Crystals that contain tellurium: Poisson's ratio and mean nearest-neighbour distance

The table lists the Poisson's ratio and mean nearest-neighbour distance of 12 crystals that contain tellurium. The values were calculated with r2SCAN in the unnamed plane-wave code.

| crystal | structure | Poisson's ratio | mean nearest-neighbour distance (Å) |
|---|---|---|---|
| ZnTe | rock salt | 0.316 | 2.8644 |
| CdTe | zinc blende | 0.344 | 2.8396 |
| In2TeSe | P4/mmm | 0.299 | 3.0252 |
| ThAsTe | P4/nmm | 0.286 | 3.1183 |
| GaAgTe2 | I-42d | 0.329 | 2.6789 |
| AlGa2Cd3Bi3Te3 | Cm | 0.297 | 2.7385 |
| GaInHgTe4 | I-4 | 0.272 | 2.6984 |
| NaAgTe | P4/nmm | 0.315 | 3.0122 |
| Sn4TeSe2S5 | Cm | 0.246 | 2.6336 |
| Al2GaCd3Bi3Te3 | Cm | 0.297 | 2.7341 |
| Ca2Mg4TeS5 | C2/m | 0.233 | 2.6756 |
| CuTe | zinc blende | 0.437 | 2.5288 |

Knowing the Poisson's ratio of a crystal in this table says little about its mean nearest-neighbour distance. The smallest mean nearest-neighbour distance is found for CuTe, with 2.5288 Å. The largest is found for ThAsTe, with 3.1183 Å.